The table below lists the calculated ionisation energy, maximum atomic spin moment and electron affinity of 14 single layers. All values were obtained with PBE in VASP. Relaxation of the crystal structures preceded these calculations and was carried out with PBEsol.

| crystal | ionisation energy (eV) | max. spin moment of an atom (μB) | electron affinity (eV) |
|---|---|---|---|
| VSe2 | 5.44 | 0.94 | 5.348 |
| Na2ReI6 | 6.04 | 2.30 | 5.083 |
| Na2ReI4Br2 | 6.03 | 2.32 | 5.076 |
| Na2ReI3Br3 | 6.06 | 2.32 | 5.062 |
| Na2ReIBr5 | 6.16 | 2.33 | 5.062 |
| Na2ReBr6 | 6.25 | 2.34 | 5.092 |
| CrPS4 | 5.66 | 2.77 | 4.959 |
| CrClO | 5.59 | 2.83 | 4.811 |
| CrCl3 | 6.54 | 2.84 | 4.650 |
| CrBrO | 5.21 | 2.88 | 4.620 |
| CrGeTe3 | 4.80 | 2.98 | 4.607 |
| CrSnTe3 | 4.75 | 2.99 | 4.585 |
| MnGeP2S6 | 5.38 | 4.20 | 4.510 |
| MnBr2 | 5.83 | 4.42 | 4.422 |

Among these crystals, MnBr2 has the largest maximum atomic spin moment, at 4.42 μB, and VSe2 the smallest, at 0.94 μB. As a rule, though not without exceptions, the electron affinity falls as the maximum atomic spin moment rises. The trend fails for Na2ReBr6 against Na2ReI3Br3: Na2ReBr6 leads in maximum atomic spin moment (2.34 μB against 2.32 μB), but its electron affinity is larger (5.092 eV against 5.062 eV).